Calculated minimum direct gap, electron affinity and ionisation energy for films with (11-20) faces

The table lists minimum direct gap, electron affinity and ionisation energy for 8 films with (11-20) faces. All values were calculated with PBE0 in the unnamed plane-wave code. Structure relaxation was done separately, with PBE.

```
crystal           crystal structure             film  minimum direct gap (eV)  electron affinity (eV)  ionisation energy (eV)
KYF4(11-20)                    R-3m            4.0 Å                      9.1                    0.67                     9.8
MgAlInO4(11-20)                 R3m            6.6 Å                      4.1                    3.21                     7.2
Ga5As2P3(11-20)                 R3m            7.9 Å                      3.0                    3.46                     6.0
Ga2InAs2P(11-20)               P3m1           10.3 Å                      2.3                    3.55                     5.8
In2CS(11-20)                    R3m            5.8 Å                      1.7                    3.81                     5.5
Si5Sn(11-20)                   P3m1  8.0 Å, H-capped                      2.5                    2.96                     5.4
Ga3InSb4(11-20)                 R3m           11.2 Å                      1.6                    3.57                     5.2
Sc2SeC(11-20)                   R3m           11.4 Å                      2.6                    1.63                     4.2
```

As a rule, a larger minimum direct gap goes with a smaller electron affinity. Some crystals may not follow it. One exception is MgAlInO4(11-20) compared with Sc2SeC(11-20). The minimum direct gap of MgAlInO4(11-20) is larger (4.1 eV against 2.6 eV). Its electron affinity, 3.21 eV, is still larger than the 1.63 eV of Sc2SeC(11-20). Another case goes against the trend. Compare Ga5As2P3(11-20) with Si5Sn(11-20). For minimum direct gap, Ga5As2P3(11-20) leads with 3.0 eV, while Si5Sn(11-20) has 2.5 eV. For electron affinity, the order does not follow: Ga5As2P3(11-20) has 3.46 eV, Si5Sn(11-20) has 2.96 eV, so the value for Ga5As2P3(11-20) is larger. Compare the two ends. In2CS(11-20) shows the largest electron affinity, 3.81 eV. KYF4(11-20) shows the smallest electron affinity, 0.67 eV. Group the crystals by whether they contain indium. There are 4 that do, with a mean electron affinity of 3.54 eV. The others have a mean of 2.18 eV.